Computed bulk modulus, volume per atom, elastic constant C11 and entropy at 298 K for crystals with the cubic perovskite structure that contain fluorine

The table lists the bulk modulus, volume per atom, elastic constant C11 and entropy at 298 K of 6 crystals with the cubic perovskite structure that contain fluorine, calculated with PET-OMAD-S in UPET.

```
crystal,bulk modulus (GPa),volume per atom (Å³),C11 (GPa),entropy at 298 K (J/(K·mol of atoms))
CsCdF3,61.50,17.796,109.6,37
CsCaF3,52.63,18.108,106.1,34
KZnF3,76.80,13.324,134.1,31
RbZnF3,77.83,13.862,127.4,30
RbMgF3,71.71,13.393,124.8,26
KMgF3,72.01,12.719,137.5,25
```

Where the volume per atom is larger, the elastic constant C11 is usually lower. The trend does not hold for RbZnF3 compared with RbMgF3. With a volume per atom of 13.862 Å³ against 13.393 Å³, RbZnF3 still has the higher elastic constant C11, 127.4 GPa against 124.8 GPa. CsCaF3 has the largest volume per atom in the table (18.108 Å³), and KMgF3 has the smallest volume per atom (12.719 Å³).